Crystals of space group Pm-3m: Debye temperature, shear modulus and phonon-limited resistivity at 300 K

Here are 16 crystals of space group Pm-3m with their Debye temperature, shear modulus and phonon-limited resistivity at 300 K. These values come from PBEsol calculations run in the unnamed plane-wave code.

```
crystal   elastic Debye temperature (K)  shear modulus (GPa)  resistivity from phonons at 300 K (μΩ cm)
La3YO                               249                 32.9                                      29.98
La3ScO                              261                 33.5                                      26.27
La3SnO                              263                 39.5                                      31.68
La3MgO                              270                 34.2                                      20.63
La3InN                              284                 45.4                                      33.74
Y3InO                               348                 52.9                                      23.15
Y3MgO                               388                 50.5                                      29.22
Mg3InC                              425                 42.2                                       9.92
Sc3InO                              472                 70.3                                      26.05
Hf3TaC4                             573                212.1                                      14.41
Ti4O                                580                 88.0                                      25.55
MgHf3N4                             600                190.6                                      13.26
Zr3HfCN3                            638                172.2                                      13.10
LaB6                                806                134.7                                       6.92
ZrTi3N4                             849                185.4                                      18.30
Ti3NbN4                             884                204.9                                      20.10
```

As a rough rule, crystals with a higher Debye temperature here tend to have a lower phonon-limited resistivity at 300 K, though not in every case. For Ti3NbN4 and Mg3InC, the Debye temperature is 884 K and 425 K, and the phonon-limited resistivity at 300 K is 20.10 μΩ cm and 9.92 μΩ cm. Here the crystal with the higher Debye temperature has the higher phonon-limited resistivity at 300 K, against the tendency. If you sort by phonon-limited resistivity at 300 K, La3InN comes out on top with 33.74 μΩ cm and LaB6 at the bottom with 6.92 μΩ cm.